# Effective electron mass, formation energy and volume per atom in a set of crystals that contain sulfur

Listed here are 16 crystals that contain sulfur with their effective electron mass, formation energy and volume per atom, calculated at the PBE+D4 level using CP2K. Unlike the other columns, the mean atomic mass was not calculated but derived from the formula of each crystal.

\begin{tabular}{lrrrrr}
\hline
crystal & structure & electron mass (mₑ) & mean atomic mass (u) & formation energy (eV/atom) & volume per atom (Å³) \\
\hline
Li4SeS & R-3m & 0.43 & 23.1 & -1.3270 & 16.44 \\
Al2SeS & P-6m2 & 0.81 & 41.2 & -0.8146 & 22.78 \\
MgZn2S3 & I-4m2 & 0.19 & 41.9 & -1.1337 & 20.60 \\
KNa2SbS4 & I-42m & 0.89 & 41.9 & -0.8605 & 24.82 \\
Mg3CdSe2S2 & Cm & 0.21 & 50.9 & -1.1888 & 24.86 \\
Al4TeSe2S & P3m1 & 0.45 & 53.2 & -0.6162 & 25.08 \\
GaInS2 & P-6m2 & 0.15 & 62.2 & -0.6672 & 23.52 \\
MgHgS2 & P-4m2 & 0.15 & 72.3 & -0.8603 & 24.43 \\
ZnCd5Se3S3 & P3m1 & 0.09 & 80.0 & -0.6390 & 26.20 \\
Zn8Te4Se3S & I-4m2 & 0.10 & 81.4 & -0.5652 & 25.23 \\
In2SeS & P-3m1 & 0.09 & 85.2 & -0.5615 & 27.92 \\
Zn2HgSe2S & I-4m2 & 0.05 & 86.9 & -0.5655 & 23.80 \\
ZnCd3Te2S2 & Cmm2 & 0.08 & 90.2 & -0.5364 & 28.25 \\
La2Se2S & P-6m2 & 0.67 & 93.6 & -1.7928 & 34.43 \\
Zn2Cd4Te4SeS & C2 & 0.07 & 100.2 & -0.5392 & 29.92 \\
Cd10Te8SeS & Pm & 0.06 & 112.8 & -0.4039 & 33.28 \\
\hline
\end{tabular}

- Among these crystals, the effective electron mass reaches its maximum of 0.89 mₑ for KNa2SbS4 and its minimum of 0.05 mₑ for Zn2HgSe2S.
- A higher formation energy usually goes with a smaller effective electron mass in this table.
- Al2SeS does not fit this tendency: its formation energy is higher than that of Mg3CdSe2S2 (-0.8146 eV/atom against -1.1888 eV/atom), yet its effective electron mass is larger (0.81 mₑ against 0.21 mₑ).